**Indium-doped crystals that contain oxygen, calculated distance to the site's neighbours, substitution energy and change in volume per atom**

Calculated with PBEsol in Quantum ESPRESSO: distance to the site's neighbours, substitution energy and change in volume per atom for 15 indium-doped crystals that contain oxygen.

```
crystal       crystal structure                                                               defect  mean distance to neighbours (Å)  substitution energy (eV)  change in volume (%)
ScAl2GaO6                    R3                                           In-doped, cell of 40 atoms                            2.150                     0.964                   1.4
Ba2LaTaCu2O8             P4/mmm                                           In-doped, cell of 28 atoms                            2.077                    -1.243                   2.9
NaTlO2                     R-3m                                           In-doped, cell of 28 atoms                            2.216                    -2.316                  -1.2
HfSi2SnO8                 I-4m2                                           In-doped, cell of 36 atoms                            1.958                     7.619                   3.9
MgZnO2                     P3m1                                           In-doped, cell of 32 atoms                            2.090                     0.986                   2.7
AlCoO3                      R-3                                           In-doped, cell of 40 atoms                            2.112                     4.593                   2.7
Zn2SiO4                   I-42d                                           In-doped, cell of 28 atoms                            2.028                     6.852                   4.8
Y2Si2O7                  P2_1/m                                           In-doped, cell of 44 atoms                            2.017                     7.675                   1.9
WO3                      P4/ncc                                           In-doped, cell of 32 atoms                            2.057                     9.204                   6.1
SiGeSn2O8                  Cmmm                                           In-doped, cell of 48 atoms                            2.122                     1.771                   2.1
MnMoO4                     P2/c                                           In-doped, cell of 24 atoms                            2.147                     0.455                   2.3
HfSnO4                     Cmmm  In-doped, −0.8% biaxial strain in the (010) plane, cell of 24 atoms                            2.130                     7.997                   0.5
Mg2GeSnO6                    R3                                           In-doped, cell of 40 atoms                            2.188                     2.899                   2.9
Hf2GeO6                    C222                                           In-doped, cell of 36 atoms                            2.013                     3.724                   3.1
HfVO4                      Cmmm                                           In-doped, cell of 24 atoms                            2.155                     5.675                   0.7
```

On the whole, distance to the site's neighbours runs against change in volume per atom: the larger the change in volume per atom, the smaller the distance to the site's neighbours, with exceptions. Compare In-doped Mg2GeSnO6 and In-doped Y2Si2O7. In-doped Mg2GeSnO6 has a larger change in volume per atom (2.9 % vs 1.9 %), but its distance to the site's neighbours is larger: 2.188 Å vs 2.017 Å. Likewise, In-doped WO3 has a larger change in volume per atom than In-doped Hf2GeO6 (6.1 % vs. 3.1 %) but a larger distance to the site's neighbours (2.057 Å vs. 2.013 Å). Change in volume per atom spans from -1.2 % for In-doped NaTlO2 to 6.1 % for In-doped WO3.